# Calculated minimum direct gap and ionisation energy for films that contain copper

For 13 films that contain copper, the minimum direct gap and ionisation energy were calculated with r2SCAN, using VASP 6.6.1, and are listed in the table.

| crystal | crystal structure | film | minimum direct gap (eV) | ionisation energy (eV) |
|---|---|---|---|---|
| CuAgS(010) | Pnma | 4.0 Å | 2.69 | 5.4 |
| CuI(110) | zinc blende | 8.4 Å | 2.14 | 4.8 |
| ScCuTe2(11-20) | P3m1 | 8.5 Å | 1.26 | 5.1 |
| LaCuSeO(100) | P4/nmm | 6.0 Å | 1.26 | 3.3 |
| InCd2CuS4(100) | I-42m | 14.1 Å | 1.17 | 5.1 |
| Cu2O(111) | Pn-3m | 4.9 Å | 0.97 | 5.3 |
| ScIn2Cu3O6(010) | C2/m | 14.8 Å | 0.85 | 4.3 |
| CdCu2GeSe4(100) | I-42m | 8.6 Å | 0.85 | 5.6 |
| Cu2SiSeS2(010) | Imm2 | 16.5 Å | 0.62 | 4.7 |
| CuP2(110) | P2_1/c | 3.5 Å | 0.56 | 5.0 |
| CuRhO2(11-20) | R-3m | 6.1 Å | 0.48 | 4.6 |
| TlCuSe2(110) | I-42d | 8.3 Å | 0.27 | 5.0 |
| Cu2GeSe3(010) | Cc | 17.9 Å | 0.25 | 4.9 |

The ionisation energy is highest for CdCu2GeSe4(100) and lowest for LaCuSeO(100), with values of 5.6 eV and 3.3 eV. The ionisation energy does not follow the minimum direct gap in any clear way across this set.